Calculated maximum gap near the Fermi level, change in volume per atom and distance to the site's neighbours for arsenic-doped crystals

For this exercise we calculated the maximum gap near the Fermi level, change in volume per atom and distance to the site's neighbours of 15 arsenic-doped crystals with PBE, using VASP, and collected the results in the table.

```
crystal   crystal structure                                                                 defect  max. gap near the Fermi level (eV)  change in volume (%)  mean distance to neighbours (Å)
GeTe                    R3m   As-doped, +1.6% biaxial strain in the (0001) plane, cell of 32 atoms                                 0.7                -1.865                            2.871
MgTe                 Cmc2_1  As-doped, +1.5% biaxial strain in the (10-10) plane, cell of 32 atoms                                 1.9                -1.451                            2.665
Zn2SeS                  R3m                                             As-doped, cell of 28 atoms                                 1.1                -0.124                            2.412
Si7Ge3                  R3m                                             As-doped, cell of 30 atoms                                 0.4                -0.086                            2.450
Si11Sn                   Cm                                             As-doped, cell of 36 atoms                                 0.4                 0.001                            2.533
LaCuSeO              P4/nmm                                             As-doped, cell of 32 atoms                                 1.4                 0.233                            2.435
SiGe                   Imm2    As-doped, −1.2% biaxial strain in the (110) plane, cell of 32 atoms                                 0.4                 0.381                            2.451
SiC                    R-3m                                             As-doped, cell of 28 atoms                                 0.3                 0.415                            1.995
Al2SbP                 Ima2                                             As-doped, cell of 32 atoms                                 0.3                 0.765                            2.520
SiC7                  P-42m      As-doped, −1% biaxial strain in the (001) plane, cell of 32 atoms                                 2.4                 0.834                            1.809
Ga3In2P5               Imm2                                             As-doped, cell of 30 atoms                                 0.8                 0.844                            2.491
Al2GaBP4                 Pm                                             As-doped, cell of 32 atoms                                 0.8                 0.872                            2.103
RuSi                  P2_13                                             As-doped, cell of 32 atoms                                 0.3                 0.933                            2.771
AlIn2P3                P3m1                                             As-doped, cell of 24 atoms                                 0.9                 0.938                            2.614
Mg2SeS                 P3m1                                             As-doped, cell of 32 atoms                                 1.9                 1.409                            2.613
```

For these crystals, the distance to the site's neighbours and the change in volume per atom appear to vary independently of each other. If we take only the 3 crystals that contain germanium, we find a mean change in volume per atom of -0.523 %, compared with 0.472 % for all others. Of the crystals in the table, As-doped Mg2SeS has the largest change in volume per atom, 1.409 %, and As-doped GeTe has the smallest, -1.865 %.